Using PBE as implemented in the unnamed code, we obtain the density, band gap and volume per atom of 10 crystals of space group P-43m, shown in the table.

| crystal | density (g/cm³) | band gap (eV) | volume per atom (Å³) |
|---|---|---|---|
| SiGe7 | 4.757 | 0.00 | 23.410 |
| Cu4Sn4AsP3 | 5.812 | 0.00 | 21.354 |
| Mg3Cd3As4 | 4.671 | 0.00 | 25.235 |
| Zn3As2P4 | 4.148 | 0.00 | 20.899 |
| In4P3N | 4.997 | 0.00 | 23.520 |
| La3GdPt4Bi4 | 10.931 | 0.00 | 27.725 |
| SiGe4Pb3 | 6.472 | 0.00 | 30.154 |
| Na4Zn4AsP3 | 3.649 | 0.29 | 19.772 |
| TaCu3S4 | 4.847 | 1.91 | 21.405 |
| Be4SeS3 | 2.889 | 2.66 | 15.174 |

The density and the volume per atom follow a common tendency, with a higher density generally going with a larger volume per atom. Compared with Mg3Cd3As4, Cu4Sn4AsP3 has a higher density (5.812 g/cm³ against 4.671 g/cm³) but a smaller volume per atom (21.354 Å³ against 25.235 Å³), contrary to the trend. In units of u and Å³, the ratio of mean atomic mass to volume per atom, times 1.6605, gives the density in g/cm³. The largest volume per atom belongs to SiGe4Pb3, with 30.154 Å³. At the other end, the volume per atom of Be4SeS3 is smallest, with 15.174 Å³.

Compared with measurement, PBE usually gives slightly larger volumes and therefore slightly lower densities.